### Calculated net spin moment per atom and mean nearest-neighbour distance of crystals that contain strontium

The table below lists the net spin moment per atom and mean nearest-neighbour distance of 16 crystals that contain strontium. All values were calculated with PBEsol in VASP.

```
crystal	net moment per atom (μB)	mean nearest-neighbour distance (Å)
SrMnO2 (P4/mmm)	0.000	2.073
SrEu (Cmmm)	0.000	3.862
Sr2TiVO6 (P4/mmm)	0.058	2.077
BaSrZrVO6 (F-43m)	0.100	2.123
SrCo2P2 (I4/mmm)	0.126	2.379
Sr2TiCrO6 (Fm-3m)	0.200	2.066
Sr2CoReO6 (I4/m)	0.200	2.061
SrFePbBiO6 (F-43m)	0.293	2.099
Sr2CoTeO6 (I4/m)	0.300	2.087
SrFeCO2 (P4/mmm)	0.337	2.054
SrFe2P4O14 (P-1)	0.476	1.617
Sr3Cr2Br2O5 (I4/mmm)	0.500	2.286
Sr2MnCoO6 (P4/mmm)	0.521	2.034
Sr2MnO3 (Immm)	0.543	2.119
Sr2Mn2O5 (Pbam)	0.889	2.053
SrEuTl4 (P-6m2)	1.172	3.127
```

The values in the table gave no indication that the mean nearest-neighbour distance depended on the net spin moment per atom in a systematic way.